Here are the calculated band gaps for 8 crystals that contain oxygen, obtained with TASK in GPAW. These values rest on structures relaxed with r2SCAN. The mean atomic mass column comes from the formula, not from the calculations.

| crystal | structure | mean atomic mass (u) | band gap (eV) |
|---|---|---|---|
| Sr2ZrHfO6 | P2_1/c | 54.09 | 5.1 |
| Ta2O5 | Pmmn | 63.13 | 3.4 |
| HfSiO4 | P2_1/c | 45.10 | 4.6 |
| CeO2 | fluorite | 57.37 | 2.4 |
| TiSiO4 | P-6m2 | 23.32 | 4.8 |
| TiSiO4 | P2_1/c | 23.32 | 2.3 |
| ZrSiO4 | P2_1/c | 30.55 | 3.8 |
| ZrO2 | Pca2_1 | 41.07 | 5.0 |

Across these crystals, the mean atomic mass says little about the band gap. Of the crystals in the table, Sr2ZrHfO6 has the largest band gap, 5.1 eV, and TiSiO4 (P2_1/c) the smallest band gap, 2.3 eV.